The table lists densities for 15 crystals of space group C2/m that contain oxygen, calculated with r2SCAN+D3(BJ)-ATM in the unnamed plane-wave code. The mean atomic mass is not a calculated result but follows from the formula.

| crystal | mean atomic mass (u) | density (g/cm³) |
|---|---|---|
| GaInAg2O4 | 58.0 | 7.284 |
| SrCa4O5 | 32.8 | 3.802 |
| Ba6NO3F2 | 77.0 | 5.942 |
| MgZnO2 | 30.4 | 5.355 |
| Nb2O5 | 38.0 | 4.518 |
| Y2InCu3O6 | 48.3 | 5.452 |
| Na2LiRh3O6 | 38.1 | 6.179 |
| GaInCu2O4 | 47.0 | 6.400 |
| TaAlO4 | 45.3 | 6.436 |
| MgZnH4O4 | 15.8 | 3.308 |
| GaInAu2O4 | 80.3 | 10.066 |
| Ga2O3 | 37.5 | 5.961 |
| ScIn2Cu3O6 | 46.8 | 5.842 |
| H4C9N2O | 9.8 | 1.675 |
| Al2O3 | 20.4 | 3.639 |

Where the density is higher, the mean atomic mass is usually higher too. An exception: Na2LiRh3O6 has the higher density (6.179 g/cm³ against 5.452 g/cm³ for Y2InCu3O6) but a lower mean atomic mass (38.1 u against 48.3 u). Y2InCu3O6 has the heavier atoms, yet it is less dense than Na2LiRh3O6. This is because each atom takes up more room (14.7 Å³ against 10.2 Å³). Averaged over the 4 crystals that contain gallium, the density is 7.428 g/cm³. For the rest it is 4.741 g/cm³.